Results for crystals of three elements: band gaps

My calculations with HSE06+SOC in the unnamed plane-wave code gave the band gaps of the 6 crystals of three elements shown in the table. Before these calculations, I had relaxed the crystal structures with PBEsol. The column with the mean atomic mass only depends on the formula, so it is not a calculated result.

| crystal | band gap (eV) | mean atomic mass (u) |
|---|---|---|
| Cd2AsH (P4/mmm) | 0.000 | 75.2 |
| CdHgO2 (P4/mmm) | 0.000 | 86.2 |
| Zn2AsH (P4/mmm) | 0.000 | 51.7 |
| CaCdO2 (P4/mmm) | 1.829 | 46.1 |
| MgCdO2 (P4/mmm) | 1.900 | 42.2 |
| ScInN2 (R-3m) | 3.114 | 46.9 |

There is a rough trend in the table. The crystals with a larger band gap usually have a lower mean atomic mass. An example that breaks the pattern is ScInN2 compared with CaCdO2. Its band gap (3.114 eV) is larger than that of CaCdO2 (1.829 eV), and still its mean atomic mass (46.9 u) is higher than the 46.1 u of CaCdO2.